Using UPET 0.3.1, the maximum zone-centre phonon frequency without LO shift and lattice parameter a were calculated at the PET-OMAD-S level for 9 crystals with the zinc-blende structure, and the values are summarised in the following table.

| crystal | max. phonon at Γ, no LO shift (cm⁻¹) | a (Å) |
|---|---|---|
| HgS | 169.4 | 5.87 |
| GePb | 180.1 | 6.32 |
| HfGe | 210.3 | 6.02 |
| PtGe | 236.2 | 5.54 |
| LiI | 260.7 | 6.33 |
| BSb | 590.5 | 5.22 |
| BAs | 688.8 | 4.78 |
| BP | 791.9 | 4.52 |
| BN | 1025.4 | 3.60 |

In general, the lattice parameter a tends to be smaller where the maximum zone-centre phonon frequency without LO shift is higher. The comparison of LiI with HgS runs counter to this trend. Although LiI has the higher maximum zone-centre phonon frequency without LO shift of the two (260.7 cm⁻¹ against 169.4 cm⁻¹), its lattice parameter a is larger (6.33 Å against 5.87 Å). Of the crystals considered, BN has the highest maximum zone-centre phonon frequency without LO shift, at 1025.4 cm⁻¹, whereas HgS, at 169.4 cm⁻¹, has the lowest.